We calculated the transverse speed of sound, estimated Vickers hardness and volume per atom of 16 crystals that contain gallium with PET-OMAD-S+D3(BJ), using UPET 0.3.1, and the results are listed below.

<table>
<tr><th>crystal</th><th>structure</th><th>transverse speed of sound (km/s)</th><th>estimated Vickers hardness (GPa)</th><th>volume per atom (Å³)</th></tr>
<tr><td>Ga2InSb3</td><td>P3m1</td><td>1.98</td><td>3.5</td><td>29.427</td></tr>
<tr><td>AlGa2Sb3</td><td>C222_1</td><td>2.26</td><td>4.1</td><td>27.741</td></tr>
<tr><td>Al3GaSb2As2</td><td>Pm</td><td>2.64</td><td>4.8</td><td>24.884</td></tr>
<tr><td>AlGaIn4P6</td><td>P3m1</td><td>2.70</td><td>4.9</td><td>23.008</td></tr>
<tr><td>Al3GaSbAs2P</td><td>Pm</td><td>2.90</td><td>5.2</td><td>22.854</td></tr>
<tr><td>Ga5SbAs4</td><td>Cm</td><td>2.55</td><td>5.5</td><td>22.996</td></tr>
<tr><td>Ga4SbAs2P</td><td>P-42m</td><td>2.65</td><td>5.7</td><td>22.637</td></tr>
<tr><td>GaAs</td><td>zinc blende</td><td>2.63</td><td>5.7</td><td>21.999</td></tr>
<tr><td>Ga4As3P</td><td>Amm2</td><td>2.76</td><td>6.0</td><td>21.360</td></tr>
<tr><td>Ga2AsP</td><td>P3m1</td><td>2.88</td><td>6.2</td><td>20.728</td></tr>
<tr><td>GaP</td><td>zinc blende</td><td>3.26</td><td>6.9</td><td>19.546</td></tr>
<tr><td>Al2Ga4P5N</td><td>C2</td><td>3.54</td><td>7.4</td><td>17.810</td></tr>
<tr><td>Al5GaP4N2</td><td>Cm</td><td>4.12</td><td>7.8</td><td>16.173</td></tr>
<tr><td>AlGaIn4N6</td><td>P3m1</td><td>3.03</td><td>9.0</td><td>13.703</td></tr>
<tr><td>Al2Ga4P3N3</td><td>C222</td><td>3.84</td><td>9.8</td><td>14.659</td></tr>
<tr><td>AlGa5N6</td><td>Cm</td><td>4.23</td><td>15.6</td><td>11.036</td></tr>
</table>

The estimated Vickers hardness ranges from 3.5 GPa for Ga2InSb3 up to 15.6 GPa for AlGa5N6. On the whole, a larger volume per atom goes with a lower estimated Vickers hardness in this table. Expect some exceptions. An example that breaks the pattern: Ga5SbAs4 (volume per atom 22.996 Å³, estimated Vickers hardness 5.5 GPa) and Al3GaSbAs2P (volume per atom 22.854 Å³, estimated Vickers hardness 5.2 GPa). Although the volume per atom of Ga5SbAs4 is larger, its estimated Vickers hardness is higher. Taking only the 5 crystals that contain nitrogen, the mean estimated Vickers hardness comes to 9.9 GPa. The rest of the table gives 5.3 GPa.

Whether all of these crystals can be made is not something these calculations answer. Some of them exist only on paper so far.